**Crystals of space group I-4m2: minimum direct gap and volume per atom**

Calculated values, r2SCAN+D3(BJ) in VASP: minimum direct gap and volume per atom for 12 crystals of space group I-4m2, one row per crystal.

| crystal | minimum direct gap (eV) | volume per atom (Å³) |
|---|---|---|
| In5As4P | 0.33 | 27.5 |
| Al4GaSb2As3 | 1.04 | 24.9 |
| RbMg2AsSe | 1.13 | 31.4 |
| RbCa2AsSe | 1.13 | 40.1 |
| AlIn2As2P | 1.21 | 25.2 |
| Al3Sb2As | 1.32 | 26.8 |
| AlGa4As4P | 1.51 | 22.0 |
| Al3Ga2As5 | 1.65 | 22.5 |
| Al4GaAs3P2 | 1.87 | 21.6 |
| AlIn2P3 | 1.87 | 23.5 |
| Ge2CO2 | 1.97 | 11.7 |
| AlGa2P3 | 2.07 | 20.1 |

The volume per atom of RbCa2AsSe, 40.1 Å³, is the largest volume per atom here, while that of Ge2CO2, 11.7 Å³, is the smallest volume per atom. On the whole the minimum direct gap falls as the volume per atom rises, with some exceptions. I note RbCa2AsSe as an exception. Against In5As4P, it has the larger volume per atom (40.1 Å³ against 27.5 Å³), while its minimum direct gap is larger (1.13 eV against 0.33 eV). The 9 crystals that contain arsenic have a mean volume per atom of 26.9 Å³, the others one of 18.4 Å³.

Not all of these crystals are known to be makeable. Calculations like these cannot settle that, and some exist only on paper.